# The density, volume per atom and formation energy of crystals that contain niobium

This table brings together 7 crystals that contain niobium and reports their density, volume per atom and formation energy, which we compute with PBEsol in the unnamed plane-wave code. The mean atomic mass does not come from the calculations but follows directly from the formula.

| crystal | structure | density (g/cm³) | volume per atom (Å³) | formation energy (eV/atom) | mean atomic mass (u) |
|---|---|---|---|---|---|
| Zr2Ta3NbN6 | P-6m2 | 11.54 | 10.819 | -1.462 | 75 |
| TaNbAs2O10 | Pm | 5.54 | 12.499 | -1.793 | 42 |
| TiTaNb2O8 | Cm | 5.83 | 12.890 | -2.737 | 45 |
| NbWSiGe | Pmm2 | 10.07 | 15.566 | -0.173 | 94 |
| NbW4 | R-3m | 17.21 | 15.986 | -0.059 | 166 |
| NbMoAs4 | P2/c | 7.88 | 17.158 | -0.444 | 81 |
| CaMg14Nb | P-6m2 | 2.17 | 22.685 | 0.099 | 30 |

CaMg14Nb has the highest formation energy in the table, 0.099 eV/atom, and TiTaNb2O8 the lowest, -2.737 eV/atom. As a rule, the crystals with the higher formation energy also show the larger volume per atom. Zr2Ta3NbN6 and TiTaNb2O8 run against this trend: Zr2Ta3NbN6 has the higher formation energy (-1.462 eV/atom against -2.737 eV/atom), yet its volume per atom is smaller, 10.819 Å³ against 12.890 Å³. The 3 crystals that contain tantalum have a mean formation energy of -1.997 eV/atom, the others one of -0.144 eV/atom.